Calculated electron affinity, ionisation energy and minimum direct gap for films that contain antimony

The electron affinity, ionisation energy and minimum direct gap below were calculated for 12 films that contain antimony with PBEsol, using GPAW with local orbitals.

```
crystal               crystal structure                     film  electron affinity (eV)  ionisation energy (eV)  minimum direct gap (eV)
AlGa3Sb4(11-20)                    P3m1                    4.3 Å                    3.66                    5.03                     1.37
AlInSbAs(11-20)                    P3m1                    8.6 Å                    3.75                    4.97                     1.22
Zn2Si2Sb2AsP(11-20)                   –    8 Å, P at the surface                    4.53                    4.93                     0.64
In2SbAs(11-20)                     P3m1                    6.7 Å                    4.21                    4.92                     1.09
InAlSb2(11-20)                     P3m1                    6.7 Å                    4.36                    4.86                     0.93
GaInSbAs(11-20)                    P3m1                    6.4 Å                    4.47                    4.83                     0.79
Ga3InSbAs3(010)                      Cm                    8.3 Å                    3.87                    4.83                     1.14
LiSbTe2(100)                    P-42_1m                   14.6 Å                    4.26                    4.83                     0.76
AlGaInBiSb4(100)                    I-4                    6.4 Å                    3.99                    4.65                     0.68
Ge2BiSbTe5(010)                      Cm                    6.0 Å                    3.77                    4.40                     0.65
Zn2Si2BiSb2As(11-20)                  –   8 Å, Bi at the surface                    4.18                    4.34                     0.37
Na3Li2Zn5Sb5(100)                     –  11 Å, Li at the surface                    4.00                    4.16                     0.15
```

At 1.37 eV, the minimum direct gap of AlGa3Sb4(11-20) is the largest in the table. At 0.15 eV, that of Na3Li2Zn5Sb5(100) is the smallest. Where the minimum direct gap is larger, the ionisation energy is usually higher too.

Compare GaInSbAs(11-20) and Zn2Si2Sb2AsP(11-20): the minimum direct gap of GaInSbAs(11-20) is larger (0.79 eV against 0.64 eV), but its ionisation energy is lower (4.83 eV against 4.93 eV). The 3 crystals that contain zinc have a mean minimum direct gap of 0.39 eV, the others one of 0.96 eV.